This table contains lattice parameter c and mean nearest-neighbour distance of 7 crystals of the WC type that contain nitrogen. The values come from WC calculations run in SIESTA.

```
crystal   c (Å)  mean nearest-neighbour distance (Å)
YN       3.0262                                 2.44
ZrN      2.9028                                 2.31
HfN      2.8821                                 2.29
NbN      2.8682                                 2.22
WN       2.8887                                 2.19
AlN      2.5849                                 2.09
VN       2.6353                                 2.05
```

YN has the largest lattice parameter c, at 3.0262 Å. AlN has the smallest, at 2.5849 Å. A larger mean nearest-neighbour distance mostly goes with a larger lattice parameter c in this table. HfN and WN do not follow this tendency. HfN has the larger mean nearest-neighbour distance (2.29 Å against 2.19 Å), but its lattice parameter c is smaller (2.8821 Å against 2.8887 Å).